# Results for crystals of three elements, density and effective hole mass

I calculated the density and effective hole mass of 14 crystals of three elements with rev-vdW-DF2 in VASP. The results are in the table.

\begin{tabular}{lrrr}
\hline
crystal & structure & density (g/cm³) & hole mass (mₑ) \\
\hline
In2IBr & Amm2 & 5.206 & 0.313 \\
ZnSnSe2 & R3m & 5.138 & 0.375 \\
SbAs3Se6 & Pmc2\_1 & 5.409 & 0.403 \\
Ca2MgS3 & Immm & 2.634 & 0.509 \\
WSeS & P6\_3mc & 8.496 & 0.775 \\
W2Se3S & Cm & 8.786 & 0.864 \\
GaB5N6 & P-62m & 2.982 & 0.923 \\
Bi3SbS6 & Cm & 6.176 & 0.944 \\
CdZnS2 & P-3m1 & 4.504 & 1.154 \\
CaGeCl4 & P4/nmm & 2.936 & 1.281 \\
YTaO4 & P-4m2 & 8.067 & 1.359 \\
Zn2GeO3 & P3m1 & 5.178 & 1.945 \\
CuPb3O4 & I4mm & 8.103 & 2.788 \\
Ca3SnCl8 & P3m1 & 2.584 & 4.180 \\
\hline
\end{tabular}

The effective hole mass ranges from 0.313 mₑ for In2IBr to 4.180 mₑ for Ca3SnCl8. For this set, the density and the effective hole mass appear unrelated. The 3 crystals that contain oxygen have a mean effective hole mass of 2.031 mₑ. For the others the mean is 1.066 mₑ.